The table gives maximum atomic spin moment and density of states near the Fermi level for 7 crystals of the CsCl type, calculated with WC in FLEUR. The structures had been relaxed beforehand with r2SCAN. Mean atomic mass is taken from the formula rather than calculated.

<table>
<tr><th>crystal</th><th>max. spin moment of an atom (μB)</th><th>DOS within 0.2 eV of the Fermi level (states/eV per atom)</th><th>mean atomic mass (u)</th></tr>
<tr><td>AuIr</td><td>0.0</td><td>1.596</td><td>194.59</td></tr>
<tr><td>CoSi</td><td>0.5</td><td>0.893</td><td>43.51</td></tr>
<tr><td>TiCo</td><td>0.9</td><td>1.062</td><td>53.40</td></tr>
<tr><td>CoRu</td><td>1.5</td><td>1.943</td><td>80.00</td></tr>
<tr><td>VPt</td><td>1.6</td><td>1.741</td><td>123.01</td></tr>
<tr><td>FeNi</td><td>2.8</td><td>1.589</td><td>57.27</td></tr>
<tr><td>FeCo</td><td>2.8</td><td>0.802</td><td>57.39</td></tr>
</table>

The maximum atomic spin moment and the density of states near the Fermi level appear unrelated across this table.